**Maximum gap near the Fermi level, distance to the site's neighbours and change in volume per atom of point defects in crystals that contain zirconium**

For 9 point defects in crystals that contain zirconium, the table gives the maximum gap near the Fermi level, distance to the site's neighbours and change in volume per atom. These values come from calculations with PBEsol, carried out in the unnamed plane-wave code.

| crystal | crystal structure | defect | max. gap near the Fermi level (eV) | mean distance to neighbours (Å) | change in volume (%) |
|---|---|---|---|---|---|
| ZrSO | P4/nmm | Lu-doped, cell of 24 atoms | 0.828 | 2.2420 | 1.15 |
| Ba2ZrTiO6 | P4mm | As-doped, cell of 40 atoms | 0.913 | 2.3954 | 3.46 |
| ZrSiC2 | R3m | Ga-doped, cell of 28 atoms | 1.110 | 2.1332 | 1.19 |
| SrZrO3 | Pnma | P-doped, cell of 40 atoms | 1.655 | 2.4532 | 3.16 |
| BaZr2SnO6 | Pmm2 | Bi-doped, cell of 40 atoms | 2.223 | 2.4442 | 0.47 |
| ZrTiO4 | Pmma | Nb-doped, cell of 48 atoms | 2.225 | 1.9905 | 0.83 |
| Zr3GeO8 | Cmmm | Cl-doped, cell of 24 atoms | 2.287 | 2.4786 | 4.77 |
| ZrO2 | Pca2_1 | 25% Nb | 2.966 | 2.1059 | −1.74 |
| BaZrO3 | I4/mcm | Ta-doped, cell of 40 atoms | 3.013 | 2.0140 | −0.69 |

The largest distance to the site's neighbours in the table belongs to Cl-doped Zr3GeO8, at 2.4786 Å, and the smallest to Nb-doped ZrTiO4, at 1.9905 Å. As a rule, though not a strict one, the crystals with a larger distance to the site's neighbours are also those with a larger change in volume per atom. The tendency does not always hold. For Bi-doped BaZr2SnO6 the distance to the site's neighbours is 2.4442 Å, for Ga-doped ZrSiC2 it is 2.1332 Å. The change in volume per atom of Bi-doped BaZr2SnO6 is 0.47 %, which is smaller than the 1.19 % of Ga-doped ZrSiC2.